### Shear modulus, density and longitudinal speed of sound across crystals that contain chlorine

Below are the shear modulus, density and longitudinal speed of sound of 13 crystals that contain chlorine, all computed with PBEsol using Quantum ESPRESSO 7.5.

| crystal | shear modulus (GPa) | density (g/cm³) | longitudinal speed of sound (km/s) |
|---|---|---|---|
| Li4H3Cl (Pm-3m) | 30 | 1.2 | 7.82 |
| Li4HCl3 (Pm-3m) | 25 | 1.9 | 5.99 |
| KCl (rock salt) | 10 | 2.0 | 3.96 |
| K3NaCl4 (Pm-3m) | 11 | 2.1 | 4.11 |
| K4Cl3F (Pm-3m) | 11 | 2.1 | 4.12 |
| RbKCl2 (P4/mmm) | 9 | 2.5 | 3.47 |
| Cs2NaAlCl6 (Fm-3m) | 14 | 3.3 | 3.54 |
| BaSrCl4 (P4/mmm) | 14 | 3.4 | 3.96 |
| BaCl2 (fluorite) | 13 | 3.6 | 3.74 |
| Sr2NCl (R-3m) | 32 | 4.2 | 4.80 |
| Cs4ICl3 (Im-3m) | 10 | 4.3 | 2.60 |
| Cs4I3Cl (Im-3m) | 8 | 4.5 | 2.32 |
| Ba2CuClO2 (R-3m) | 15 | 4.6 | 3.87 |

Longitudinal speed of sound and density mostly run opposite: a higher longitudinal speed of sound usually comes with a lower density. Compare Sr2NCl and RbKCl2: the longitudinal speed of sound of Sr2NCl is higher (4.80 km/s against 3.47 km/s), but its density is higher (4.2 g/cm³ against 2.5 g/cm³). Ba2CuClO2 and Cs2NaAlCl6 are another exception: Ba2CuClO2 has the higher longitudinal speed of sound (3.87 km/s against 3.54 km/s), but its density is higher (4.6 g/cm³ against 3.3 g/cm³).